This table covers 15 crystals of space group P4/nmm and gives maximum zone-centre phonon frequency without LO shift, mean nearest-neighbour distance, density and minimum optical phonon frequency for each. The values come from PET-OMAD-S calculations run in UPET.

```
crystal    max. phonon at Γ, no LO shift (cm⁻¹)  mean nearest-neighbour distance (Å)  density (g/cm³)  min. optical phonon at Γ (cm⁻¹)
ZrSiTe                                      321                                 2.77            6.543                            83.17
CaZn2Pb2                                    190                                 2.87            7.788                           -40.10
ZrSiS                                       358                                 2.59            5.058                           129.69
SrCuSeF                                     296                                 2.47            5.894                            52.26
NaBe2Ge2                                    546                                 2.45            4.071                            84.35
SrClF                                       305                                 2.67            4.091                           104.45
Be2CdGe2                                    535                                 2.45            5.984                           -54.63
BaCuSF                                      287                                 2.49            5.699                            54.88
LiBe2GeSn                                   584                                 2.51            4.502                            59.30
BaIn2                                       125                                 3.23            6.123                            45.96
SrZnSbF                                     254                                 2.60            5.772                            52.96
SiSnSe                                      284                                 2.73            5.757                           -89.27
NbAgSi2                                     336                                 2.62            6.976                            32.89
BaAl2                                       280                                 2.97            3.779                            79.67
NaLiSe                                      400                                 2.69            3.055                            99.55
```

Minimum optical phonon frequency and density run in opposite directions, as a rule. A higher minimum optical phonon frequency mostly comes with a lower density. One exception is ZrSiTe. Its minimum optical phonon frequency is higher than that of SiSnSe, 83.17 cm⁻¹ against -89.27 cm⁻¹. Yet its density is higher, 6.543 g/cm³ against 5.757 g/cm³. CaZn2Pb2 has the highest density in the table, 7.788 g/cm³. NaLiSe has the lowest density, 3.055 g/cm³. In minimum optical phonon frequency, ZrSiTe and NaBe2Ge2 are close, at 83.17 cm⁻¹ and 84.35 cm⁻¹. In density they are far apart, at 6.543 g/cm³ and 4.071 g/cm³. Negative values in the table mark imaginary frequencies. An imaginary mode means the structure is not stable in this form.